I calculated density, formation energy and mean nearest-neighbour distance for 12 crystals of two elements with PBE+D4, using VASP. The results are collected in the table below. Unlike the other values, the mean atomic mass follows from the formula alone.

```
crystal             density (g/cm³)  formation energy (eV/atom)  mean atomic mass (u)  mean nearest-neighbour distance (Å)
CdS (WC type)                   5.8                      −0.430                    72                               2.7522
CdS (zinc blende)               4.8                      −0.694                    72                               2.5372
SiC (R3m)                       3.2                      −0.329                    20                               1.8825
BiSb (zinc blende)              6.3                       0.370                   165                               3.0443
MgTe (NiAs type)                4.9                      −0.891                    76                               2.9460
AlSb (Pa-3)                     4.7                      −0.001                    74                               2.6521
Na2S (P6_3/mmc)                 2.2                      −1.023                    26                               2.8256
ZnSe (P4/nmm)                   5.5                      −0.507                    72                               2.5198
ZnSe (zinc blende)              5.3                      −0.675                    72                               2.4522
ZnSe (NiAs type)                6.4                      −0.418                    72                               2.6584
GaSe (NiAs type)                6.0                      −0.381                    74                               2.7384
BiSb (P2/m)                     8.5                       0.011                   165                               2.9761
```

Of all the crystals, BiSb (zinc blende) has the largest mean nearest-neighbour distance, at 3.0443 Å, and SiC has the smallest, at 1.8825 Å. On the whole, a higher mean atomic mass goes with a larger mean nearest-neighbour distance in this table. An exception is AlSb: its mean atomic mass (74 u) is higher than that of Na2S (26 u), yet its mean nearest-neighbour distance (2.6521 Å) is smaller than that of Na2S (2.8256 Å).